The table below lists the calculated minimum optical phonon frequency, longitudinal speed of sound and maximum zone-centre phonon frequency without LO shift of 9 crystals of four elements. All values were obtained with PBEsol in the unnamed plane-wave code.

| crystal | structure | min. optical phonon at Γ (cm⁻¹) | longitudinal speed of sound (km/s) | max. phonon at Γ, no LO shift (cm⁻¹) |
|---|---|---|---|---|
| Hg6Te3Se2S | P3m1 | 13.93 | 2.831 | 235 |
| Al2In2SbAs3 | Pm | 48.63 | 4.512 | 349 |
| Ga6Sb2AsP3 | P3m1 | 33.89 | 4.948 | 358 |
| AlGaBiP | P3m1 | 43.04 | 4.079 | 362 |
| ZrHfTi2Si4 | Pm | 136.10 | 6.820 | 437 |
| Al4CdAs4S | R3m | 39.76 | 5.403 | 446 |
| ZrHfV2N4 | P4/mmm | 97.47 | 7.383 | 655 |
| SrPtTeO6 | P312 | 123.62 | 5.005 | 657 |
| Li2TaNbO6 | R3 | 143.22 | 6.070 | 889 |

Among these crystals, Li2TaNbO6 has the highest minimum optical phonon frequency (143.22 cm⁻¹), while Hg6Te3Se2S has the lowest (13.93 cm⁻¹). The maximum zone-centre phonon frequency without LO shift and the minimum optical phonon frequency tend to rise together: a higher maximum zone-centre phonon frequency without LO shift usually comes with a higher minimum optical phonon frequency. Against this trend, Al4CdAs4S has a higher maximum zone-centre phonon frequency without LO shift than Al2In2SbAs3 (446 cm⁻¹ versus 349 cm⁻¹), and still the minimum optical phonon frequency of Al4CdAs4S is lower: 39.76 cm⁻¹ against 48.63 cm⁻¹. If the table is split into the 3 crystals that contain arsenic and the remainder, the mean minimum optical phonon frequency is 40.76 cm⁻¹ in the first group and 92.90 cm⁻¹ in the second.